For 10 crystals that contain gallium, we calculate the band gap on the k-point mesh and net spin moment per atom with r2SCAN, running the calculations in VASP, and collect the results in the table below. All calculations start from crystal structures that PBE+U has already relaxed. A gap below 0.1 eV counts as zero. Unlike the other columns, the mean atomic mass needs no calculation beyond the formula itself.

| crystal | mean atomic mass (u) | gap on the k-point mesh (eV) | net moment per atom (μB) |
|---|---|---|---|
| Ba3GaCoO6 (R-3c) | 57.88 | 2.3 | 0.000 |
| Sr2GaCoO5 (Fmmm) | 42.65 | 0.5 | 0.000 |
| Sr3CrGa2O8 (P2_1) | 41.59 | 0.4 | 0.000 |
| MnGa2O4 (spinel) | 36.91 | 1.6 | 0.000 |
| MgGa3CoO7 (Cmme) | 33.70 | 1.1 | 0.000 |
| Mn5Ga2FeO12 (Cm) | 33.10 | 0.0 | 1.150 |
| Na2Mn2Ga2O7 (P-3m1) | 31.33 | 0.0 | 0.615 |
| K2GaCoF7 (Imma) | 30.89 | 1.8 | 0.273 |
| NaGaFeF6 (P321) | 29.17 | 1.1 | 0.445 |
| Li3VGa3O8 (C2/m) | 27.26 | 0.6 | 0.066 |

The table shows an opposing tendency: a larger net spin moment per atom usually goes with a lower mean atomic mass. The trend does not hold for Mn5Ga2FeO12 and Li3VGa3O8. The net spin moment per atom of Mn5Ga2FeO12 (1.150 μB) exceeds that of Li3VGa3O8 (0.066 μB), while the mean atomic mass of Mn5Ga2FeO12 (33.10 u) is higher than the 27.26 u of Li3VGa3O8. On average, the net spin moment per atom comes to 0.588 μB for the 3 crystals that contain manganese and to 0.112 μB for the rest.